**Calculated defect formation energy and outward shift of the neighbours for phosphorus vacancies in crystals that contain phosphorus**

Listed below are 13 phosphorus vacancies in crystals that contain phosphorus with their defect formation energy and outward shift of the neighbours, as calculated with PBEsol in VASP 6.6.1.

```
crystal     crystal structure                                                                                      defect  defect formation energy (eV)  mean outward shift of neighbours (Å)
Ga3SbP2                 I-4m2                                                                 P vacancy, cell of 29 atoms                           3.0                                  -0.4
TiCu4As2P2             P4/mmm                                                   P vacancy (8-fold site), cell of 35 atoms                           0.3                                  -0.3
AlGa5As4P2                 R3                                                  P vacancy (next to 4 Ga), cell of 23 atoms                           3.3                                  -0.2
Al3GaAsP3                  Cm  P vacancy (next to 2 Al and 2 Ga), −1% biaxial strain in the (001) plane, cell of 31 atoms                           3.5                                  -0.2
AlGa2In3P6                 Pm                                                   P vacancy (site 1 of 6), cell of 23 atoms                           2.6                                  -0.2
Al2Ga3InP6               Pmm2                                                   P vacancy (site 3 of 4), cell of 23 atoms                           3.5                                  -0.2
Al2AsP                     Pm                                                   P vacancy (site 1 of 3), cell of 23 atoms                           3.9                                  -0.2
AlGa3P4                  P3m1                                                   P vacancy (site 3 of 4), cell of 31 atoms                           3.3                                  -0.1
MgSiP2                  I-42d                                                                 P vacancy, cell of 31 atoms                           2.9                                  -0.1
AlGaIn2P4                P3m1                                         P vacancy (next to 3 Al and 1 In), cell of 31 atoms                           3.4                                  -0.1
ZrRuP                   P-62m                                         P vacancy (next to 6 Ru and 3 Zr), cell of 26 atoms                           2.7                                   0.0
Ca2Cu6P5               I4/mmm                                                   P vacancy (site 1 of 3), cell of 25 atoms                           1.7                                   0.0
TiP                  P6_3/mmc                                                   P vacancy (site 2 of 2), cell of 31 atoms                           3.7                                   0.0
```

No clear relation between the defect formation energy and the outward shift of the neighbours appeared in this table. Taken separately, the 7 crystals that contain aluminium averaged 3.4 eV in defect formation energy, while the others averaged 2.4 eV. The defect formation energy ranged from 0.3 eV for the P vacancy in TiCu4As2P2 to 3.9 eV for the P vacancy in Al2AsP. The defects were taken as neutral, and their energies were given for atoms exchanged with the pure elements.